The values in the table are computed ones: the formation energy, density and lattice parameter a of 9 crystals of space group Pmmm that contain carbon, from PBE runs in GPAW.

```
crystal  formation energy (eV/atom)  density (g/cm³)   a (Å)
Cu3CS                         0.583             6.02  2.6721
Cu3SeC                        0.535             6.67  2.7908
Cu3TeC                        0.530             7.00  3.1000
Cd3TeC                        0.518             6.78  3.8204
Cd3SeC                        0.449             6.55  3.8769
Cd3CS                         0.448             6.12  3.8628
Ta5AlC6                      -0.504            12.61  3.1438
TiTa7C8                      -0.706            13.17  3.1546
TiTa5C6                      -0.719            12.80  3.1474
```

If you compare two crystals from the table, the one with the higher formation energy usually has the lower density. An example that breaks the trend is Cu3TeC, which has a higher formation energy than Cd3CS (0.530 eV/atom and 0.448 eV/atom) but a density that is higher (7.00 g/cm³ and 6.12 g/cm³). For the 3 crystals that contain tantalum, the formation energy averages -0.643 eV/atom, compared with 0.510 eV/atom for all the others.